# Density of states near the Fermi level, volume per atom and formation energy of crystals of two elements

Using VASP 6.6.1 with PBEsol, we calculated the density of states near the Fermi level, volume per atom and formation energy of 18 crystals of two elements. The table summarises these values.

```
crystal    structure  DOS within 0.2 eV of the Fermi level (states/eV per atom)  volume per atom (Å³)  formation energy (eV/atom)
LuS        rock salt                                                       0.41                18.770                       -2.01
TiP        rock salt                                                       0.62                14.994                       -1.17
ZrS      zinc blende                                                       1.07                22.975                       -1.02
Mg3S2            R32                                                       0.43                20.596                       -0.68
YAl3        P6_3/mmc                                                       0.34                19.171                       -0.45
Al5Rh           Amm2                                                       0.40                15.017                       -0.29
FeGe2         I4/mcm                                                       0.50                13.744                       -0.17
NaBi3     Cu3Au type                                                       0.57                29.149                       -0.14
MnPd7           Cmmm                                                       1.55                14.422                       -0.10
Cd2Au3         P-3m1                                                       0.31                20.130                       -0.09
WSe3            Imma                                                       0.54                22.475                       -0.08
Ag2Au3        P4/mmm                                                       0.27                16.907                       -0.01
Ag5Pt3            Pm                                                       0.49                15.906                        0.01
Ge2Pb          P-3m1                                                       0.15                28.533                        0.22
SiSb       rock salt                                                       0.43                21.841                        0.23
Si3C            Fmm2                                                       0.26                15.264                        0.24
RuC2            Pmmn                                                       0.53                 9.227                        0.51
Pb3C           P-4m2                                                       0.52                26.883                        0.88
```

MnPd7 has the highest density of states near the Fermi level of the table, 1.55 states/eV per atom. At the other end is Ge2Pb, with 0.15 states/eV per atom. If we compare the formation energy with the density of states near the Fermi level, no consistent pattern appears for these crystals.